Films with (001) faces: band gap, electron affinity and ionisation energy

The band gap, electron affinity and ionisation energy of 10 films with (001) faces were calculated with LDA, using SIESTA 5.4.2, and are given in the table. Relaxation of the structures was done earlier, with r2SCAN.

| crystal | crystal structure | film | band gap (eV) | electron affinity (eV) | ionisation energy (eV) |
|---|---|---|---|---|---|
| Ge2SnO6(001) | C2/c | 7.9 Å | 0.878 | 6.39 | 7.27 |
| In2O3(001) | C2/m | 13.2 Å | 0.612 | 6.14 | 6.75 |
| Al4GeO8(001) | C2/m | 15.1 Å | 2.001 | 4.92 | 6.92 |
| MgTe(001) | rock salt | 14.9 Å | 0.331 | 4.79 | 5.12 |
| KTcO4(001) | I4_1/a | 9.4 Å | 3.412 | 4.30 | 7.71 |
| Na3SbS4(001) | I-43m | 14.2 Å | 1.957 | 4.12 | 6.07 |
| TiO2(001) | rutile | 4.4 Å | 1.288 | 4.10 | 5.39 |
| LiNbO3(001) | C2/c | 19.6 Å | 2.630 | 3.58 | 6.21 |
| YNbO4(001) | P2/c | 5.3 Å | 3.981 | 3.41 | 7.39 |
| MgHf2O5(001) | Cmcm | 5.2 Å | 3.374 | 2.26 | 5.64 |

Crystals with a larger band gap mostly have a smaller electron affinity, with some exceptions. Compare Ge2SnO6(001) and MgTe(001). Ge2SnO6(001) has a larger band gap (0.878 eV vs 0.331 eV), but its electron affinity is larger: 6.39 eV vs 4.79 eV.

Al4GeO8(001) is another exception: its band gap is larger than that of TiO2(001) (2.001 eV against 1.288 eV), yet its electron affinity is larger (4.92 eV against 4.10 eV). The largest band gap belongs to YNbO4(001) (3.981 eV), the smallest band gap to MgTe(001) (0.331 eV). Similar band gap, different electron affinity: KTcO4(001) at 3.412 eV and 4.30 eV, MgHf2O5(001) at 3.374 eV and 2.26 eV.